Point defects in crystals that contain lutetium: computed density of states near the Fermi level and change in volume per atom

Below are the density of states near the Fermi level and change in volume per atom of 16 point defects in crystals that contain lutetium. These were computed, not measured. We used PBEsol as run in VASP 6.6.1.

```
crystal,crystal structure,defect,DOS within 0.4 eV of the Fermi level (states/eV per atom),change in volume (%)
LuOs2,P6_3/mmc,25% Ta,0.91,-2.25
LuFe2,cubic Laves,25% Ta,0.87,-2.75
Lu2TlAg,Heusler,25% Au,0.72,-0.28
LuTe,NiAs type,12.5% I,0.68,-0.46
Lu2InPd2,P4/mbm,25% Cu,0.59,-1.21
LuOs3B2,P6/mmm,"P-doped, cell of 36 atoms",0.54,1.77
LuAl2,cubic Laves,"Sr-doped, cell of 24 atoms",0.49,2.34
LuS,rock salt,25% Cl,0.48,0.31
Lu6ZnSnC2,P4/mmm,"B-doped, cell of 30 atoms",0.46,1.39
LuCu5,I-4m2,"Y-doped, −2% biaxial strain in the (001) plane, cell of 24 atoms",0.46,0.51
LuAl3,P6_3/mmc,"Zn-doped, cell of 24 atoms",0.38,-0.41
LuIn3,Cu3Au type,"Zr-doped, cell of 32 atoms",0.38,-0.72
LuBi,rock salt,25% Hf,0.32,-3.65
Lu2AgIrBi2,R3m,"Pt-doped, cell of 24 atoms",0.18,-0.79
LuB2C2,P4/mbm,12.5% N,0.17,-0.69
LuN,I4/mmm,"6.25% Hf, −0.8% biaxial strain in the (001) plane",0.06,-0.57
```

The largest change in volume per atom belonged to Sr-doped LuAl2. It came to 2.34 %. The smallest belonged to LuBi with 25% Hf, at -3.65 %. In these crystals, the change in volume per atom did not follow the density of states near the Fermi level in any clear way.